Here you will find 9 crystals that contain titanium with their maximum zone-centre phonon frequency without LO shift and density, each value calculated using PBE as implemented in SIESTA 5.4.2.

| crystal | structure | max. phonon at Γ, no LO shift (cm⁻¹) | density (g/cm³) |
|---|---|---|---|
| ZrTiN2 | P4/mmm | 554 | 6.3 |
| Ti6ZnSn | P-6m2 | 276 | 5.7 |
| TiMnO4 | Cmmm | 766 | 4.6 |
| TiTaSi2 | Cmmm | 374 | 7.7 |
| TiNbW2O8 | Pmmm | 706 | 7.7 |
| TiNb2N3 | P-6m2 | 607 | 7.2 |
| TiCo | CsCl type | 217 | 6.7 |
| HfTiO4 | I-4m2 | 663 | 6.2 |
| TiAl2Ag | P4/mmm | 327 | 5.3 |

In this table the density and the maximum zone-centre phonon frequency without LO shift show no clear relation to each other.